Mean nearest-neighbour distance, layer spacing and work function for a set of sheets that contain oxygen

Calculations with rev-vdW-DF2 in VASP 6.6.1 gave the mean nearest-neighbour distance, layer spacing and work function of 14 sheets that contain oxygen, which are collected in this table.

| crystal | form | mean nearest-neighbour distance (Å) | layer spacing (Å) | work function (eV) |
|---|---|---|---|---|
| CuSn2O3 | 2 layers | 2.15 | 13.799 | 4.43 |
| In2O | parallel, In over O | 2.44 | 6.639 | 4.50 |
| TiBrO | 2 layers | 2.21 | 7.965 | 5.07 |
| VClO | 2 layers | 2.08 | 7.856 | 5.36 |
| TiClO | 2 layers | 2.13 | 7.578 | 5.39 |
| NbFeSe2O2 | 2 layers | 2.14 | 5.702 | 5.51 |
| FeClO | 2 layers | 2.05 | 7.828 | 6.59 |
| IrO2 | turned 180°, O over a deeper O | 2.03 | 4.213 | 6.63 |
| PdWO4 | 2 layers | 1.95 | 4.105 | 6.69 |
| MnOF | 2 layers | 1.90 | 5.745 | 6.72 |
| TaMoO4 | 2 layers | 2.05 | 4.955 | 7.55 |
| CuO2 | 4 layers | 1.94 | 4.004 | 7.85 |
| CoO2 | 3 layers | 1.87 | 4.224 | 7.93 |
| CoI2O8 | 2 layers | 1.83 | 6.966 | 8.10 |

- Where the work function was larger, the mean nearest-neighbour distance was usually smaller.
- One counterexample was NbFeSe2O2, whose work function of 5.51 eV was larger than that of VClO, at 5.36 eV. Its mean nearest-neighbour distance, 2.14 Å, was nevertheless larger than the 2.08 Å found for VClO.
- The work function ranged from 4.43 eV for CuSn2O3 to 8.10 eV for CoI2O8.